**Volume per atom, effective electron mass and band gap in crystals of space group R32**

I ran PBEsol calculations in Quantum ESPRESSO on 8 crystals of space group R32 to get their volume per atom, effective electron mass and band gap. The table gives the results.

```
crystal,volume per atom (Å³),electron mass (mₑ),band gap (eV)
BaTiAl2O6,10.8,1.012,1.603
BaAl2SnO6,11.1,0.192,0.318
ZnSnO3,11.4,0.184,1.119
KLiNb2O6,11.9,0.484,1.952
SrAl2B2O7,14.0,0.537,4.686
Na2NbAsO6,14.0,0.613,1.640
Na2NbPO6,14.1,1.092,1.967
SrLa2TiO6,16.9,0.961,2.249
```

Where the volume per atom is larger, the band gap tends to be larger too, with some exceptions. An exception I find is Na2NbPO6, whose volume per atom (14.1 Å³) is larger than that of SrAl2B2O7 (14.0 Å³) while its band gap (1.967 eV) is smaller than that of SrAl2B2O7 (4.686 eV). I note that SrAl2B2O7 and Na2NbPO6 share nearly the same volume per atom (14.0 Å³, 14.1 Å³) but differ clearly in band gap (4.686 eV, 1.967 eV).